Results for films with (100) faces that contain oxygen: work function and density of states near the Fermi level

Here we collect 6 films with (100) faces that contain oxygen and their work function and density of states near the Fermi level. Every value was calculated with RPBE, using SIESTA. We relaxed the structures with PBEsol first and then ran the calculations on them.

| crystal | crystal structure | film | work function (eV) | DOS within 0.2 eV of the Fermi level (states/eV per atom) |
|---|---|---|---|---|
| VO2(100) | P4_2/mnm | 6.8 Å | 5.521 | 0.381 |
| RuWO4(100) | Cmmm | 6.8 Å | 5.446 | 0.626 |
| WSnO4(100) | Cmmm | 6.8 Å | 4.786 | 0.227 |
| NbVO4(100) | I-4m2 | 5.8 Å | 3.801 | 0.268 |
| Sr2NbRuO6(100) | I4/m | 11.1 Å | 3.546 | 0.303 |
| TiNbO4(100) | I-4m2 | 7.8 Å | 3.535 | 0.171 |

The work function ranges from 3.535 eV for TiNbO4(100) up to 5.521 eV for VO2(100). On the whole, the work function and the density of states near the Fermi level go up together: a larger work function tends to come with a higher density of states near the Fermi level. WSnO4(100) and Sr2NbRuO6(100) go the other way. Although the work function of WSnO4(100) (4.786 eV) is larger than that of Sr2NbRuO6(100) (3.546 eV), the density of states near the Fermi level of WSnO4(100) (0.227 states/eV per atom) is lower than that of Sr2NbRuO6(100) (0.303 states/eV per atom).